# Band gaps across crystals of space group Immm that contain oxygen

Logged here are 9 crystals of space group Immm that contain oxygen with their band gaps, computed at the LDA level using FLEUR. The crystal structures had been relaxed beforehand with r2SCAN. The mean atomic mass is not a calculated result. It follows directly from the formula.

```
crystal    band gap (eV)  mean atomic mass (u)
ZrHf2O6            3.393                    60
Hf3SiO8            2.636                    58
Zr3SiO8            2.389                    36
SiGeSn2O8          1.468                    39
SiSn3O8            1.432                    43
Ca2CuO3            0.000                    32
Sr2CuO3            0.000                    48
HfNb3O8            0.000                    49
Ag2PdO2            0.000                    71
```

Taking only the 4 crystals that contain silicon gives a mean band gap of 1.981 eV. The rest of the table gives 0.679 eV. Sorting by mean atomic mass does not bring the band gap into any recognisable order here.